For 8 crystals of space group P4/mmm that contain aluminium, the following table gives the density and lattice parameter a. All values were calculated with BEEF-vdW, using VASP.

```
crystal,density (g/cm³),a (Å)
AlGaIr2,14.186,3.0329
NbAl5Rh4,7.448,2.9867
NbAl5Co4,6.085,2.8610
Al4CuIr,5.982,4.1617
NbAl,5.904,2.8354
NbAl5Ni4,5.876,2.8895
TiNbAl2,4.902,2.8324
TiAl,3.845,2.8207
```

The highest density in the table belongs to AlGaIr2, at 14.186 g/cm³, and the lowest to TiAl, at 3.845 g/cm³. On the whole, the lattice parameter a is larger where the density is higher, though the tendency is not without exceptions. Not every pair fits, however. For NbAl5Rh4 and Al4CuIr the density is 7.448 g/cm³ and 5.982 g/cm³, and the lattice parameter a is 2.9867 Å and 4.1617 Å, so the higher density here goes with the smaller lattice parameter a. Although Al4CuIr and NbAl are almost alike in density (5.982 g/cm³ against 5.904 g/cm³), they are clearly apart in lattice parameter a, with 4.1617 Å and 2.8354 Å.